**Mean nearest-neighbour distance, density, band gap and formation energy of crystals of space group I-4**

The mean nearest-neighbour distance, density, band gap and formation energy below were calculated for 10 crystals of space group I-4 with r2SCAN, using VASP.

| crystal | mean nearest-neighbour distance (Å) | density (g/cm³) | band gap (eV) | formation energy (eV/atom) |
|---|---|---|---|---|
| Ag2HgI4 | 2.8435 | 5.75 | 1.55 | −0.47 |
| Be2GeSnSb4 | 2.5269 | 5.38 | 0.24 | 0.00 |
| ZnCuAgSnSe4 | 2.4771 | 5.65 | 0.00 | −0.44 |
| Be2GeSnAs4 | 2.3295 | 5.02 | 0.94 | −0.24 |
| Be2GeSnP4 | 2.2403 | 3.71 | 1.18 | −0.30 |
| InCu2BS4 | 2.1062 | 4.53 | 1.58 | −0.53 |
| SrCaTaGaO6 | 2.0897 | 6.58 | 4.72 | −3.06 |
| Hf2TaAlO8 | 1.8933 | 9.20 | 3.95 | −3.53 |
| ZnAlGaO4 | 1.8104 | 4.31 | 3.27 | −2.34 |
| AgPbBO4 | 1.6846 | 6.62 | 0.00 | −1.29 |

Formation energy and mean nearest-neighbour distance mostly rise together: a higher formation energy usually means a larger mean nearest-neighbour distance. Not all crystals follow this. Be2GeSnAs4 has a higher formation energy than Ag2HgI4 (−0.24 eV/atom against −0.47 eV/atom) but a smaller mean nearest-neighbour distance (2.3295 Å against 2.8435 Å). A further exception: with −1.29 eV/atom against −3.06 eV/atom, AgPbBO4 has a higher formation energy than SrCaTaGaO6, yet a smaller mean nearest-neighbour distance (1.6846 Å against 2.0897 Å). Down the group, the formation energy rises step by step: Be2GeSnP4 −0.30 eV/atom, Be2GeSnAs4 −0.24 eV/atom, Be2GeSnSb4 0.00 eV/atom.